Maximum gap near the Fermi level and substitution energy in a set of point defects in crystals that contain oxygen

Using Quantum ESPRESSO with PBE, we calculated the maximum gap near the Fermi level and substitution energy for 13 point defects in crystals that contain oxygen. The table shows what came out.

| crystal | crystal structure | defect | max. gap near the Fermi level (eV) | substitution energy (eV) |
|---|---|---|---|---|
| Li2VAlO4 | P2/m | Hg-doped, cell of 32 atoms | 0.748 | 7.5 |
| MgZnO2 | Pmn2_1 | Mn-doped, cell of 32 atoms | 0.750 | 0.2 |
| MgGe2O5 | Pc | N-doped, cell of 32 atoms | 0.941 | 4.5 |
| Zr3HfO8 | Immm | V-doped, cell of 24 atoms | 1.220 | 4.1 |
| SnSiO4 | C222_1 | Sb-doped, cell of 24 atoms | 1.334 | 1.4 |
| GaInO3 | R32 | Zr-doped, cell of 40 atoms | 1.521 | −4.2 |
| AlIn3O6 | R3 | Cd-doped, cell of 40 atoms | 1.545 | 2.8 |
| Li2TaNbO6 | R3 | Na-doped, cell of 40 atoms | 3.436 | 0.7 |
| ZrHfO4 | P-4m2 | Si-doped, cell of 24 atoms | 3.737 | 2.8 |
| Al3GaO6 | R-3 | Cd-doped, cell of 40 atoms | 3.759 | 4.4 |
| TiSi2O6 | C222 | Ga-doped, cell of 36 atoms | 3.951 | 6.3 |
| Li3PO4 | Pmn2_1 | As-doped, cell of 32 atoms | 4.915 | 3.9 |
| SiO2 | I-42d | Al-doped, +1% biaxial strain in the (001) plane, cell of 24 atoms | 5.481 | 2.4 |

The substitution energy spans from −4.2 eV for Zr-doped GaInO3 to 7.5 eV for Hg-doped Li2VAlO4. Sorting by maximum gap near the Fermi level leaves the substitution energy without a clear pattern. Taking only the 3 crystals that contain aluminium, we get a mean substitution energy of 4.9 eV. The other crystals give 2.2 eV.